The rows hold 11 crystals that contain silicon. Their volume per atom, minimum optical phonon frequency, maximum zone-centre phonon frequency without LO shift and minimum direct gap are calculated values, obtained with optB88-vdW in CP2K.

```json
[
  {"crystal": "Si2Ge3Sn (Imm2)", "volume per atom (Å³)": 24.473, "min. optical phonon at Γ (cm⁻¹)": 63.4, "max. phonon at Γ, no LO shift (cm⁻¹)": 379.8, "minimum direct gap (eV)": 0.2},
  {"crystal": "CdSiAs2 (I-42d)", "volume per atom (Å³)": 25.099, "min. optical phonon at Γ (cm⁻¹)": 40.2, "max. phonon at Γ, no LO shift (cm⁻¹)": 364.2, "minimum direct gap (eV)": 0.3},
  {"crystal": "Si7Ge4Sn3 (Cm)", "volume per atom (Å³)": 24.561, "min. optical phonon at Γ (cm⁻¹)": 51.4, "max. phonon at Γ, no LO shift (cm⁻¹)": 452.9, "minimum direct gap (eV)": 0.4},
  {"crystal": "SrCaSi (Pnma)", "volume per atom (Å³)": 29.853, "min. optical phonon at Γ (cm⁻¹)": 72.7, "max. phonon at Γ, no LO shift (cm⁻¹)": 239.0, "minimum direct gap (eV)": 0.5},
  {"crystal": "Si5Ge3 (Cmm2)", "volume per atom (Å³)": 21.642, "min. optical phonon at Γ (cm⁻¹)": 95.0, "max. phonon at Γ, no LO shift (cm⁻¹)": 473.9, "minimum direct gap (eV)": 0.6},
  {"crystal": "CrSi2 (P6_222)", "volume per atom (Å³)": 12.005, "min. optical phonon at Γ (cm⁻¹)": 208.3, "max. phonon at Γ, no LO shift (cm⁻¹)": 451.5, "minimum direct gap (eV)": 0.6},
  {"crystal": "Si11Ge (Pmm2)", "volume per atom (Å³)": 20.653, "min. optical phonon at Γ (cm⁻¹)": 94.6, "max. phonon at Γ, no LO shift (cm⁻¹)": 502.0, "minimum direct gap (eV)": 0.9},
  {"crystal": "Si5Ge (P3m1)", "volume per atom (Å³)": 20.938, "min. optical phonon at Γ (cm⁻¹)": 87.4, "max. phonon at Γ, no LO shift (cm⁻¹)": 492.1, "minimum direct gap (eV)": 1.4},
  {"crystal": "HfSiO4 (Cmmm)", "volume per atom (Å³)": 10.195, "min. optical phonon at Γ (cm⁻¹)": 187.8, "max. phonon at Γ, no LO shift (cm⁻¹)": 859.9, "minimum direct gap (eV)": 2.0},
  {"crystal": "SiS2 (CdI2 type)", "volume per atom (Å³)": 18.410, "min. optical phonon at Γ (cm⁻¹)": 229.3, "max. phonon at Γ, no LO shift (cm⁻¹)": 557.4, "minimum direct gap (eV)": 2.1},
  {"crystal": "SiGeO4 (Cmmm)", "volume per atom (Å³)": 8.881, "min. optical phonon at Γ (cm⁻¹)": 190.5, "max. phonon at Γ, no LO shift (cm⁻¹)": 854.5, "minimum direct gap (eV)": 2.6}
]
```

The largest minimum direct gap belongs to SiGeO4 (2.6 eV), and the smallest minimum direct gap to Si2Ge3Sn (0.2 eV). Where the maximum zone-centre phonon frequency without LO shift is higher, the minimum direct gap is mostly larger too. Compare Si2Ge3Sn with SrCaSi. The maximum zone-centre phonon frequency without LO shift is 379.8 cm⁻¹ for Si2Ge3Sn and 239.0 cm⁻¹ for SrCaSi. The minimum direct gap is 0.2 eV and 0.5 eV. So Si2Ge3Sn has the higher maximum zone-centre phonon frequency without LO shift and yet the smaller minimum direct gap.